Outward shift of the neighbours, maximum atomic spin moment, density of states near the Fermi level and defect formation energy in point defects in crystals that contain manganese

We use VASP to calculate, with PBEsol, the outward shift of the neighbours, maximum atomic spin moment, density of states near the Fermi level and defect formation energy of 9 point defects in crystals that contain manganese. The table collects the results.

```
crystal     crystal structure                                                                             defect  mean outward shift of neighbours (Å)  max. spin moment of an atom (μB)  DOS within 0.4 eV of the Fermi level (states/eV per atom)  defect formation energy (eV)
Mn2Cu2SbAs               P4mm                         Mn vacancy (next to 1 As, 4 Cu and 4 Sb), cell of 23 atoms                                −0.025                             3.557                                                       0.56                         −0.86
Mn2SO                    R-3m                                                        O vacancy, cell of 27 atoms                                −0.097                             3.848                                                       0.61                          3.42
TaMnB4                    R3m  B vacancy (site 2 of 4), +1% biaxial strain in the (0001) plane, cell of 23 atoms                                 0.181                             1.359                                                       0.45                          2.39
LiMnAs                 P4/nmm                                                As-on-Mn antisite, cell of 24 atoms                                 0.210                             3.419                                                       0.31                          1.66
MnSi                    P2_13                                                Si-on-Mn antisite, cell of 32 atoms                                 0.032                             0.965                                                       0.74                          2.74
ZrMn2             cubic Laves                                                       Mn vacancy, cell of 23 atoms                                −0.011                             0.749                                                       1.32                          2.46
MnCoNi6                P4/mmm                                                Ni-on-Co antisite, cell of 32 atoms                                 0.008                             3.230                                                       1.26                         −0.01
MnPtSb           half-Heusler                                                Sb-on-Pt antisite, cell of 24 atoms                                 0.190                             3.889                                                       0.39                          3.86
MnIn2FeO6               P-6m2                                         O vacancy (next to 3 Fe), cell of 29 atoms                                 0.280                             3.445                                                       0.31                          2.83
```

- Of all entries, the O vacancy in MnIn2FeO6 shows the largest outward shift of the neighbours (0.280 Å), while the O vacancy in Mn2SO shows the smallest outward shift of the neighbours (−0.097 Å).
- The density of states near the Fermi level and the outward shift of the neighbours mostly move in opposite directions in this table.
- The Si-on-Mn antisite in MnSi and the Mn vacancy in Mn2Cu2SbAs break the tendency. The density of states near the Fermi level is higher for the Si-on-Mn antisite in MnSi (0.74 states/eV per atom, against 0.56 states/eV per atom), while the outward shift of the neighbours is larger for the Si-on-Mn antisite in MnSi (0.032 Å, against −0.025 Å).

These are neutral defects. Their energies use the pure elements as the reservoir for exchanged atoms.